### Distance to the site's neighbours and maximum gap near the Fermi level of point defects in crystals that contain oxygen

The table below lists the distance to the site's neighbours and maximum gap near the Fermi level of 6 point defects in crystals that contain oxygen, all calculated with r2SCAN+rVV10 in the unnamed plane-wave code.

| crystal | crystal structure | defect | mean distance to neighbours (Å) | max. gap near the Fermi level (eV) |
|---|---|---|---|---|
| CaCdC2O6 | R-3 | Lu-doped, cell of 40 atoms | 2.2253 | 3.862 |
| MgZn2O3 | P3m1 | Li-doped, cell of 48 atoms | 1.9783 | 1.899 |
| TiO2 | P4_2/mnm | Pt-doped, cell of 24 atoms | 1.9975 | 1.340 |
| Mg2ZnSn5O8 | Pmm2 | In-doped, cell of 32 atoms | 2.3020 | 0.991 |
| Sn3O4 | P2_1/c | Ga-doped, cell of 28 atoms | 1.8951 | 0.729 |
| Mg3Sn5O8 | P4mm | Ga-doped, cell of 32 atoms | 2.0435 | 0.614 |

Knowing the distance to the site's neighbours of a crystal in this table tells us little about its maximum gap near the Fermi level. The distance to the site's neighbours ranges from 1.8951 Å for Ga-doped Sn3O4 to 2.3020 Å for In-doped Mg2ZnSn5O8.